**A worked example: density, minimum direct gap and mean nearest-neighbour distance in crystals that contain tantalum**

We calculated the density, minimum direct gap and mean nearest-neighbour distance of 8 crystals that contain tantalum with r2SCAN, running the calculations in VASP. The table gathers the results. The mean atomic mass is listed for convenience. It is taken from the formula, not from the calculations.

| crystal | density (g/cm³) | minimum direct gap (eV) | mean atomic mass (u) | mean nearest-neighbour distance (Å) |
|---|---|---|---|---|
| TaPb2BiO6 (Pmm2) | 8.84 | 1.98 | 90.0 | 2.087 |
| Ba2TaGaO6 (P4/mmm) | 7.75 | 2.10 | 62.1 | 2.144 |
| TaClO2 (P4/mmm) | 5.57 | 2.59 | 62.1 | 2.069 |
| Rb2TaNbO6 (P4/mmm) | 6.74 | 2.20 | 54.1 | 2.191 |
| MgTa2O6 (Cmmm) | 7.74 | 3.02 | 53.6 | 1.951 |
| TaAlO4 (P2/c) | 7.48 | 4.40 | 45.3 | 1.898 |
| K3TaNb2O9 (P4/mmm) | 5.45 | 2.44 | 41.9 | 2.163 |
| MgTaVO6 (Cm) | 5.57 | 2.71 | 39.1 | 1.816 |

In this table, mean nearest-neighbour distance and minimum direct gap tend to pull against each other, with a larger mean nearest-neighbour distance in most cases pairing with a smaller minimum direct gap. Rb2TaNbO6 and TaPb2BiO6 run against this tendency. Rb2TaNbO6 has the larger mean nearest-neighbour distance of the two (2.191 Å and 2.087 Å), while its minimum direct gap is larger (2.20 eV and 1.98 eV).